# Point defects in crystals that contain palladium: maximum atomic spin moment, change in volume per atom and distance to the site's neighbours

Listed here are 12 point defects in crystals that contain palladium and their maximum atomic spin moment, change in volume per atom and distance to the site's neighbours, each value calculated by VASP with PBE.

| crystal | crystal structure | defect | max. spin moment of an atom (μB) | change in volume (%) | mean distance to neighbours (Å) |
|---|---|---|---|---|---|
| PdPt | P4/mmm | 12.5% Fe, −0.75% biaxial strain in the (001) plane | 3.3 | −0.6 | 2.76 |
| Co2Pd | CdI2 type | 25% Zn | 1.8 | 3.6 | 2.65 |
| Li2PdO2 | Immm | 10% N | 0.3 | 0.9 | 2.06 |
| CdPd5Se | P4/mmm | Co-doped, cell of 28 atoms | 2.3 | −1.4 | 2.79 |
| FePd | R-3m | Zn-doped, cell of 32 atoms | 2.9 | −0.5 | 2.68 |
| K2PdCl6 | Fm-3m | 4.17% S | 0.5 | −0.2 | 2.29 |
| Fe3Ni4Pd4Pt | Pm | 25% Ag | 3.2 | 1.4 | 2.74 |
| LiCuPd2 | Heusler | Fe-doped, cell of 32 atoms | 3.2 | −0.5 | 2.62 |
| Fe6PdPt | P4/mmm | Pb-doped, cell of 32 atoms | 2.7 | 1.2 | 2.73 |
| BaNaPdH3 | P6_3/mmc | Ca-doped, cell of 36 atoms | 0.1 | 0.7 | 2.36 |
| Pd2Ir | CdI2 type | Co-doped, cell of 27 atoms | 1.9 | −0.6 | 2.73 |
| FePd3 | Cu3Au type | 25% Mn | 3.9 | 0.5 | 2.77 |

Maximum atomic spin moment spans from 0.1 μB for Ca-doped BaNaPdH3 to 3.9 μB for FePd3 with 25% Mn. Maximum atomic spin moment tends to be larger where distance to the site's neighbours is larger. Co-doped CdPd5Se and Fe-doped LiCuPd2 go against this: Co-doped CdPd5Se has the larger distance to the site's neighbours (2.79 Å against 2.62 Å) but the smaller maximum atomic spin moment (2.3 μB against 3.2 μB). With distance to the site's neighbours at 2.79 Å for Co-doped CdPd5Se and 2.77 Å for FePd3 with 25% Mn, maximum atomic spin moment still separates them: 2.3 μB and 3.9 μB.